Below you will find 6 films that contain arsenic. Their electron affinity, ionisation energy and minimum direct gap were calculated with PBE0, and the unnamed code was the program used. As a preparation step, all crystal structures were relaxed with PBE.

```
crystal,crystal structure,film,electron affinity (eV),ionisation energy (eV),minimum direct gap (eV)
Ga5As2P3(11-20),R3m,5.9 Å,4.31,5.998,1.922
Ga2InAs2P(11-20),P3m1,10.3 Å,3.55,5.750,2.289
Al2Ga2SbAs3(11-20),R3m,10.4 Å,3.78,5.621,2.197
Al2Ga3SbAs4(010),Imm2,8.3 Å,3.45,5.579,2.285
InAs(110),zinc blende,17.5 Å,4.12,5.540,1.417
Ga4SbAsP2(11-20),R3m,10.2 Å,3.64,5.538,2.096
```

Looking down the column, Ga5As2P3(11-20) has the largest electron affinity in the table (4.31 eV), while Al2Ga3SbAs4(010) has the smallest (3.45 eV). As a general pattern, the electron affinity tends to be smaller where the minimum direct gap is larger. Some crystals may not follow it. Not every pair follows it. Compare Ga5As2P3(11-20) and InAs(110): the minimum direct gap of Ga5As2P3(11-20) is 1.922 eV, that of InAs(110) is 1.417 eV, but for the electron affinity we find 4.31 eV for Ga5As2P3(11-20) and 4.12 eV for InAs(110), so the electron affinity of Ga5As2P3(11-20) is larger. If we average separately, the 3 crystals that contain antimony reach a mean electron affinity of 3.62 eV, and the rest reach 3.99 eV.